### Results for point defects in crystals that contain nitrogen: substitution energy, distance to the site's neighbours and change in volume per atom

The table lists substitution energy, distance to the site's neighbours and change in volume per atom for 8 point defects in crystals that contain nitrogen. We compute all values with PET-OMat-S in UPET.

```
crystal      crystal structure                      defect  substitution energy (eV)  mean distance to neighbours (Å)  change in volume (%)
Ti2CN                     R-3m  Zr-doped, cell of 28 atoms                      0.39                            2.221                   2.2
Sc5AlN6                   C2/m  Hf-doped, cell of 36 atoms                     -0.37                            2.215                   0.2
ZrTi4N5                   I4/m  Mo-doped, cell of 40 atoms                      2.82                            2.204                   0.2
GaInN2                   I-42d  Pb-doped, cell of 32 atoms                      3.06                            2.202                   3.2
Hf2Ta3NbN6               P-6m2  Ti-doped, cell of 48 atoms                     -1.17                            2.201                  -0.4
MgSiN2                  Pna2_1  Mn-doped, cell of 32 atoms                      2.14                            2.118                   0.3
Al3Ga3In2N8                 Pm  Mn-doped, cell of 32 atoms                      3.19                            2.023                   0.9
B2PN                       R3m  Ga-doped, cell of 52 atoms                      4.28                            1.874                   2.7
```

The substitution energy and the change in volume per atom tend to rise together here: a higher substitution energy usually comes with a larger change in volume per atom. Not every pair follows the pattern. For Mo-doped ZrTi4N5 and Zr-doped Ti2CN, the substitution energies are 2.82 eV and 0.39 eV, so Mo-doped ZrTi4N5 has the higher substitution energy, yet the changes in volume per atom are 0.2 % and 2.2 %, and the change in volume per atom of Mo-doped ZrTi4N5 is the smaller one. Ga-doped B2PN has the highest substitution energy in the table, at 4.28 eV, and Ti-doped Hf2Ta3NbN6 the lowest, at -1.17 eV. The energies listed are for neutral defects, where atoms move to or from the pure elements.